### Calculated lattice parameter c and mean nearest-neighbour distance of crystals of space group P-4m2 that contain sulfur

We report calculated lattice parameter c and mean nearest-neighbour distance for 8 crystals of space group P-4m2 that contain sulfur. Calculations used PBEsol+D3(BJ) in GPAW 26.7.0.

\begin{tabular}{lrr}
\hline
crystal & c (Å) & mean nearest-neighbour distance (Å) \\
\hline
Hg2SeS & 5.97 & 2.561 \\
Cd2SeS & 5.88 & 2.528 \\
CdHgS2 & 5.78 & 2.504 \\
Mg2SeS & 5.72 & 2.461 \\
MgHgS2 & 5.58 & 2.449 \\
ZnHgS2 & 5.66 & 2.365 \\
Zn2SeS & 5.44 & 2.335 \\
TlCuS2 & 5.50 & 2.333 \\
\hline
\end{tabular}

- In most cases the lattice parameter c is larger where the mean nearest-neighbour distance is larger.
- MgHgS2 deviates from this trend: its mean nearest-neighbour distance (2.449 Å) exceeds that of ZnHgS2 (2.365 Å), yet its lattice parameter c (5.58 Å) is smaller than that of ZnHgS2 (5.66 Å).
- For Zn2SeS 2.335 Å, Cd2SeS 2.528 Å, Hg2SeS 2.561 Å, where a single element is replaced by its heavier homologue, the mean nearest-neighbour distance rises at every step.
- The mean nearest-neighbour distance of Hg2SeS, 2.561 Å, is the maximum of the set. The minimum, 2.333 Å, belongs to TlCuS2.